This table contains the minimum direct gap and electron affinity of 11 films with (010) faces. All values were obtained from calculations with HSE06 in VASP. Prior to these calculations, the crystal structures were relaxed with PBEsol.

| crystal | crystal structure | film | minimum direct gap (eV) | electron affinity (eV) |
|---|---|---|---|---|
| GaIn2As3(010) | Imm2 | 12.6 Å | 1.23 | 3.921 |
| GeSn4Te2S3(010) | R3m | 8.3 Å | 1.35 | 3.580 |
| In3Sb2As(010) | Imm2 | 20.3 Å | 0.81 | 4.108 |
| GeSnTe2(010) | Cm | 6.5 Å | 0.78 | 4.109 |
| Mg2SnS3(010) | Immm | 8.2 Å | 1.81 | 3.082 |
| PtI2(010) | P2_1/c | 12.8 Å | 1.18 | 4.970 |
| CaH2(010) | Pnma | 5.3 Å | 4.05 | 0.972 |
| Zn3Hg2SeS4(010) | Imm2 | 5.9 Å | 2.03 | 3.834 |
| SiGe4Sn(010) | Imm2 | 8.2 Å, H-capped | 1.52 | 3.242 |
| In3SbP2(010) | Imm2 | 12.9 Å | 1.15 | 3.808 |
| Ge5Te2Se2S(010) | Cm | 4.0 Å | 1.57 | 3.825 |

The electron affinity and the minimum direct gap tend to move in opposite directions: crystals with a larger electron affinity mostly show a smaller minimum direct gap. The tendency does not hold for Zn3Hg2SeS4(010) and GeSn4Te2S3(010). The electron affinity is 3.834 eV for Zn3Hg2SeS4(010) and 3.580 eV for GeSn4Te2S3(010), but the minimum direct gap of Zn3Hg2SeS4(010), 2.03 eV, is larger than the 1.35 eV of GeSn4Te2S3(010).